Calculations with PBE in VASP 6.6.1 provide the surface energy, band gap, ionisation energy and electron affinity of 17 films that contain gallium, which are given in the table below.

```
crystal	crystal structure	film	surface energy (J/m²)	band gap (eV)	ionisation energy (eV)	electron affinity (eV)
Ga2In3Sb4As(11-20)	R3m	9.0 Å	0.36	0.7	4.6	3.9
Ga2In3As4P(100)	Imm2	8.4 Å	0.47	0.9	4.9	4.0
GaCuO2(11-20)	P6_3/mmc	6.0 Å	0.80	0.7	5.0	4.3
Al2GaB3P3N3(10-10)	P31m	9.6 Å	1.23	1.6	5.1	3.5
Ga3As2P(100)	Imm2	8.0 Å	0.60	1.1	5.1	3.9
GaAlAs2(100)	C2	8.1 Å	0.63	1.1	5.2	4.0
Al5GaAs6(10-10)	P31m	18.2 Å	0.65	1.3	5.2	3.9
Ga5SbAs2P2(11-20)	R3m	4.1 Å	0.40	1.5	5.3	3.7
Ga5As2P3(11-20)	R3m	4.0 Å	0.49	1.8	5.4	3.7
AlGa4P5(010)	Imm2	9.7 Å	0.75	1.0	5.4	4.4
Ga3AlN4(010)	Cm	4.8 Å	1.86	1.4	5.5	4.2
AlGa5P6(010)	Cm	5.8 Å	0.78	0.5	5.5	5.0
Al2GaP3(100)	I-4m2	5.8 Å	0.90	0.5	5.6	5.1
GaN(110)	zinc blende	9.6 Å	1.70	1.5	5.8	4.3
GaInSe3(11-20)	R3c	13.6 Å	-0.18	0.6	5.8	5.3
AlGa2N3(010)	Imm2	14.3 Å	1.72	2.0	5.8	3.9
ScGaO3(11-20)	R3c	5.2 Å	1.16	2.7	6.5	3.8
```

Averaged over the 3 crystals that contain indium, the band gap is 0.7 eV. For the remaining crystals the mean is 1.3 eV. In general, a larger electron affinity goes together with a smaller band gap. Compare GaN(110) with Ga2In3Sb4As(11-20). The electron affinity is larger for GaN(110) (4.3 eV, against 3.9 eV), while the band gap of GaN(110) is larger (1.5 eV, against 0.7 eV). Another case that does not follow the tendency concerns AlGa2N3(010) and Ga5SbAs2P2(11-20). AlGa2N3(010) has the larger electron affinity of the two (3.9 eV compared with 3.7 eV), whereas its band gap is larger, at 2.0 eV compared with 1.5 eV for Ga5SbAs2P2(11-20).